w2dynamics was used with PBEsol+DMFT to calculate the quasiparticle mass enhancement, maximum instantaneous d-shell moment, maximum lasting d-shell moment and Sommerfeld coefficient of 11 crystals of space group C2/m. The table gives the results. The crystal structures were relaxed beforehand with r2SCAN. The DMFT results are for the paramagnetic state at 600 K.

| crystal | mass enhancement | max. instantaneous moment of a d shell (μB) | max. lasting moment of a d shell (μB) | Sommerfeld coefficient γ (mJ/(K²·mol of atoms)) |
|---|---|---|---|---|
| Co2Ni4Pt3 | 2.48 | 1.80 | 1.3 | 16.8 |
| V2GeC | 1.23 | 1.81 | 0.2 | 2.6 |
| IrRu | 1.11 | 1.58 | 0.1 | 2.3 |
| AlNi | 1.18 | 0.95 | 0.1 | 1.0 |
| Al5Ni | 1.08 | 1.00 | 0.0 | 1.0 |
| Al4CoCu | 1.13 | 1.34 | 0.1 | 0.8 |
| ZrHf2TiO2 | 1.09 | 1.53 | 0.1 | 0.7 |
| Al2NiCu3O6 | 1.05 | 1.83 | 1.8 | 0.6 |
| RuSe4 | 1.07 | 1.37 | 0.0 | 0.6 |
| MoP2 | 1.06 | 1.71 | 0.1 | 0.6 |
| Nb2Se5 | 1.05 | 1.69 | 0.1 | 0.2 |

Where the Sommerfeld coefficient is larger, the quasiparticle mass enhancement is mostly larger too. IrRu is an exception. Its Sommerfeld coefficient is larger than that of AlNi, 2.3 mJ/(K²·mol of atoms) against 1.0 mJ/(K²·mol of atoms). Yet its quasiparticle mass enhancement is smaller, 1.11 against 1.18.